This entry collects calculated values of the ionisation energy and electron affinity for 10 films with (110) faces. All calculations were carried out in GPAW at the HSE06@PBE level. The structural parameters on which these values rest were obtained in an earlier relaxation with PBEsol.

| crystal | crystal structure | film | ionisation energy (eV) | electron affinity (eV) |
|---|---|---|---|---|
| TaGaO4(110) | I4_1/amd | 4.5 Å | 9.24 | 5.033 |
| Sr2InPO6(110) | Fm-3m | 8.2 Å | 6.41 | 4.678 |
| Ga2InN3(110) | – | 10 Å, In at the surface | 5.47 | 4.317 |
| Ga2AsP(110) | I-42d | 13.7 Å | 5.48 | 4.028 |
| InP(110) | zinc blende | 22.8 Å | 5.55 | 3.968 |
| In2SbAs(110) | – | 9 Å, Sb at the surface | 4.74 | 3.554 |
| BeSe(110) | zinc blende | 7.3 Å | 6.55 | 3.121 |
| LiZnP(110) | – | 8 Å, Li at the surface | 4.55 | 2.507 |
| CsRbCl2(110) | P4/mmm | 13.5 Å | 6.75 | 0.913 |
| KF(110) | rock salt | 9.4 Å | 7.41 | 0.772 |

Among the crystals listed, TaGaO4(110) has the largest electron affinity, at 5.033 eV, and KF(110) the smallest, at 0.772 eV. The electron affinity does not appear to follow the ionisation energy in any systematic way for the crystals listed here. Averaged over the 3 crystals that contain gallium, the electron affinity is 4.459 eV. For the others it is 2.788 eV.